### Computed work function, surface energy and density of states near the Fermi level in films that contain phosphorus

For 14 films that contain phosphorus I calculated the work function, surface energy and density of states near the Fermi level with r2SCAN, using VASP 6.6.1. The results are in the table.

<table>
<tr><th>crystal</th><th>crystal structure</th><th>film</th><th>work function (eV)</th><th>surface energy (J/m²)</th><th>DOS within 0.2 eV of the Fermi level (states/eV per atom)</th></tr>
<tr><td>AlP(10-10)</td><td>NiAs type</td><td>18.6 Å</td><td>5.95</td><td>1.2</td><td>0.149</td></tr>
<tr><td>NbAsP(100)</td><td>C2/m</td><td>15.8 Å</td><td>3.74</td><td>2.2</td><td>0.171</td></tr>
<tr><td>MgCu4P2(001)</td><td>P4_2/mnm</td><td>5.6 Å</td><td>5.06</td><td>1.0</td><td>0.261</td></tr>
<tr><td>Ta2NbP3(10-10)</td><td>P-62m</td><td>14.8 Å</td><td>4.26</td><td>2.7</td><td>0.307</td></tr>
<tr><td>LaIrP(110)</td><td>I4_1md</td><td>5.8 Å</td><td>3.12</td><td>1.1</td><td>0.411</td></tr>
<tr><td>ThNi2P2(100)</td><td>P4/nmm</td><td>4.1 Å</td><td>4.02</td><td>1.2</td><td>0.451</td></tr>
<tr><td>HfP(11-20)</td><td>P6_3/mmc</td><td>9.1 Å</td><td>3.92</td><td>1.9</td><td>0.462</td></tr>
<tr><td>NbP(11-20)</td><td>WC type</td><td>9.9 Å</td><td>4.02</td><td>2.5</td><td>0.501</td></tr>
<tr><td>CuPSe(001)</td><td>Pnma</td><td>8.0 Å</td><td>5.19</td><td>1.1</td><td>0.555</td></tr>
<tr><td>SrZrPI(11-20)</td><td>R3m</td><td>6.1 Å</td><td>2.36</td><td>0.6</td><td>0.621</td></tr>
<tr><td>SrPdP(11-20)</td><td>P6_3/mmc</td><td>8.2 Å</td><td>3.52</td><td>1.1</td><td>0.638</td></tr>
<tr><td>MoP(11-20)</td><td>WC type</td><td>6.4 Å</td><td>4.60</td><td>2.5</td><td>0.690</td></tr>
<tr><td>NbNi4P2(001)</td><td>P4_2/mnm</td><td>8.8 Å</td><td>4.70</td><td>2.2</td><td>0.734</td></tr>
<tr><td>LaNi2P2(100)</td><td>I4/mmm</td><td>5.9 Å</td><td>3.82</td><td>1.4</td><td>0.796</td></tr>
</table>

The work function did not follow the density of states near the Fermi level in any clear way here. The lowest density of states near the Fermi level belonged to AlP(10-10) (0.149 states/eV per atom) and the highest density of states near the Fermi level to LaNi2P2(100) (0.796 states/eV per atom).